Computed maximum atomic spin moment and gap between filled and empty levels of point defects in crystals that contain silicon

For 9 point defects in crystals that contain silicon, we calculated the maximum atomic spin moment and gap between filled and empty levels with PBE+D3(BJ), using VASP. The results are given below. All structures used here were relaxed beforehand with PBEsol.

| crystal | crystal structure | defect | max. spin moment of an atom (μB) | gap between filled and empty levels (eV) |
|---|---|---|---|---|
| Si3GeO8 | C2 | B-doped, cell of 24 atoms | 0.25 | 0.2 |
| Mg2SiGeO6 | R3 | Mg vacancy (site 1 of 2), cell of 39 atoms | 0.25 | 0.0 |
| SiGeN2O | Cm | 16.7% Al | 0.16 | 0.0 |
| SiGe5N8 | I-4 | C-doped, cell of 28 atoms | 0.37 | 0.9 |
| Cs2SiAsP | Ima2 | P-on-Si antisite, cell of 30 atoms | 0.09 | 0.1 |
| SiO2 | P3_221 | B-doped, cell of 27 atoms | 0.20 | 0.0 |
| Si2GeSn3N8 | Pm | 6.25% C | 0.37 | 0.4 |
| Si3N4 | P31c | N vacancy (site 2 of 4), cell of 27 atoms | 0.10 | 0.0 |
| Si3Ge3N8 | P-6 | C-doped, cell of 28 atoms | 0.36 | 0.5 |

Separating the 6 crystals that contain germanium from the rest gives a mean maximum atomic spin moment of 0.29 μB for this group and 0.13 μB for the remainder. Where the maximum atomic spin moment is larger, the gap between filled and empty levels is usually larger too. The Mg vacancy in Mg2SiGeO6 departs from this trend. Its maximum atomic spin moment is larger than that of the P-on-Si antisite in Cs2SiAsP (0.25 μB against 0.09 μB), yet its gap between filled and empty levels is smaller (0.0 eV against 0.1 eV).